## Crystals that contain lithium: minimum optical phonon frequency, formation energy and density

This table covers 6 crystals that contain lithium. For each one it gives the minimum optical phonon frequency, formation energy and density. We calculated these with SevenNet-l3i5, using SevenNet.

```
crystal,min. optical phonon at Γ (cm⁻¹),formation energy (eV/atom),density (g/cm³)
NaLiS2 (P3m1),-48.57,-0.846,1.984
Li2AgSbBr6 (Fm-3m),-173.05,-0.742,3.447
LiMn4CuS8 (F-43m),90.37,-0.649,3.905
LiSbSeO (R3m),-199.75,-0.787,5.209
CsLiTa2O6 (P4/mmm),-218.03,-2.456,7.468
LiHg3O2 (R-3m),-321.17,-0.340,8.887
```

The minimum optical phonon frequency is highest for LiMn4CuS8, at 90.37 cm⁻¹. It is lowest for LiHg3O2, at -321.17 cm⁻¹. The density and the minimum optical phonon frequency tend to move in opposite directions. A crystal with a higher density usually has a lower minimum optical phonon frequency.

The trend does not hold for LiMn4CuS8 and NaLiS2. LiMn4CuS8 has a density of 3.905 g/cm³ and NaLiS2 one of 1.984 g/cm³. Still, the minimum optical phonon frequency of LiMn4CuS8 is higher: 90.37 cm⁻¹ against -48.57 cm⁻¹. We split the table into two groups. The 3 crystals that contain oxygen have a mean minimum optical phonon frequency of -246.32 cm⁻¹. The others average -43.75 cm⁻¹. Any negative frequency in the table is really an imaginary one. It means that this form of the structure is not stable.